This table gives maximum shift of a host atom and gap between filled and empty levels for 7 point defects in crystals that contain molybdenum. The values are not measured. They were calculated with PBE, using GPAW 26.7.0.

```
crystal    crystal structure                                                     defect  max. shift of a host atom (Å)  gap between filled and empty levels (eV)
TaMoSe2S2                  –                 Mo-on-Se antisite, sheet, cell of 36 atoms                          0.343                                      0.00
MoS2                       –                  S-on-Mo antisite, sheet, cell of 36 atoms                          0.104                                      0.51
MoSi2                 P6_222                               Mo vacancy, cell of 26 atoms                          0.117                                      0.00
MoTeS                      –                        Mo vacancy, sheet, cell of 35 atoms                          0.150                                      0.10
Mo3Se2S4                   –                  S-on-Se antisite, sheet, cell of 36 atoms                          0.048                                      1.57
W2MoSi6                 C222  Si vacancy (next to 3 Mo, 5 Si and 2 W), cell of 35 atoms                          0.184                                      0.00
W2MoS6                     –  S vacancy (next to 2 Mo and 1 W), sheet, cell of 26 atoms                          0.069                                      0.92
```

As a rule of thumb for this table, the larger the maximum shift of a host atom, the smaller the gap between filled and empty levels. Not every pair of crystals follows it. The Mo vacancy in MoTeS and the Mo vacancy in MoSi2 do not follow this tendency. The Mo vacancy in MoTeS has the larger maximum shift of a host atom (0.150 Å against 0.117 Å), but its gap between filled and empty levels is larger (0.10 eV against 0.00 eV). The largest maximum shift of a host atom in the table belongs to the Mo-on-Se antisite in TaMoSe2S2 (0.343 Å), and the smallest to the S-on-Se antisite in Mo3Se2S4 (0.048 Å).